### Computed electron affinity and band gap for single layers

We ran HSE06@PBE calculations in GPAW 26.7.0 for 8 single layers. The table shows the resulting electron affinity and band gap. The structures were relaxed beforehand with r2SCAN+D3(BJ).

| crystal | electron affinity (eV) | band gap (eV) |
|---|---|---|
| ZrSn2S6 | 5.3 | 1.941 |
| HfPtS4 | 4.9 | 1.606 |
| SnS2 | 4.9 | 2.435 |
| HfS2 | 4.7 | 2.231 |
| As2Te3 | 4.0 | 0.950 |
| AgBiCl2O | 3.5 | 2.576 |
| SbPO4 | 1.7 | 5.925 |
| LiHO | 0.9 | 5.618 |

In electron affinity, LiHO sits at the bottom with 0.9 eV. ZrSn2S6 sits at the top with 5.3 eV. Where the band gap is larger, the electron affinity is usually smaller. SnS2 is an exception. Its band gap is larger than that of As2Te3 (2.435 eV against 0.950 eV), but its electron affinity is larger (4.9 eV against 4.0 eV). For the 3 crystals that contain oxygen, the electron affinity averages 2.0 eV. The remaining crystals average 4.8 eV.